For 12 crystals that contain gallium, the minimum direct gaps were calculated with r2SCAN using VASP. The results are collected in the following table. Prior to these calculations, all structures had been relaxed using PBEsol. The mean atomic mass is not a product of the calculations. It is fixed by the chemical formula.

| crystal | mean atomic mass (u) | minimum direct gap (eV) |
|---|---|---|
| Al2GaBN4 (Cm) | 23.8 | 3.924 |
| GaAlN2 (P-4m2) | 31.2 | 3.355 |
| Mg3ScGaO6 (R3m) | 25.8 | 3.298 |
| ScGaIn2O6 (R3) | 44.0 | 3.225 |
| Ga2TeS2 (I4_1md) | 66.2 | 2.515 |
| YSc3Ga3In2N9 (P31m) | 43.8 | 2.480 |
| GaN (wurtzite) | 41.9 | 2.349 |
| Ga5InN6 (Cm) | 45.6 | 1.676 |
| Mg4GaCuO6 (P2/m) | 27.2 | 1.109 |
| Ga2In4As3P3 (Cm) | 76.4 | 0.661 |
| Ga2InAs3 (C222_1) | 79.8 | 0.575 |
| Ga2In3As2P3 (R3m) | 72.7 | 0.490 |

The minimum direct gap ranges from 0.490 eV for Ga2In3As2P3 to 3.924 eV for Al2GaBN4. There is a general tendency for the minimum direct gap to be smaller in crystals whose mean atomic mass is higher. ScGaIn2O6 and Mg4GaCuO6 run against this tendency. ScGaIn2O6 has the higher mean atomic mass of the two (44.0 u against 27.2 u), yet its minimum direct gap is larger (3.225 eV against 1.109 eV). The 3 crystals that contain arsenic have a mean minimum direct gap of 0.575 eV, the remaining ones a mean of 2.659 eV.